For 6 point defects in crystals that contain magnesium, the gap between filled and empty levels and maximum atomic spin moment were computed with r2SCAN in Quantum ESPRESSO 7.5, and the results appear in the table. The atomic positions and cells came from an earlier relaxation with PBEsol.

```
crystal	crystal structure	defect	gap between filled and empty levels (eV)	max. spin moment of an atom (μB)
MgZn3O4	Pmm2	Mg vacancy, −1% biaxial strain in the (001) plane, cell of 31 atoms	0.00	0.3
MgZnO2	P2	Cu-doped, cell of 32 atoms	0.00	0.6
Mg4TiSiO8	P3m1	12.5% F	0.00	0.7
MgF2	Pa-3	25% Cu	1.13	0.8
Mg2SiO4	P-3m1	12.5% N	1.56	0.5
MgSiO3	C2/c	8.33% N	2.18	0.5
```

There was no obvious pattern connecting the maximum atomic spin moment to the gap between filled and empty levels in this set. No crystal in the table exceeded the maximum atomic spin moment of MgF2 with 25% Cu, which came to 0.8 μB, and none fell below the 0.3 μB of the Mg vacancy in MgZn3O4.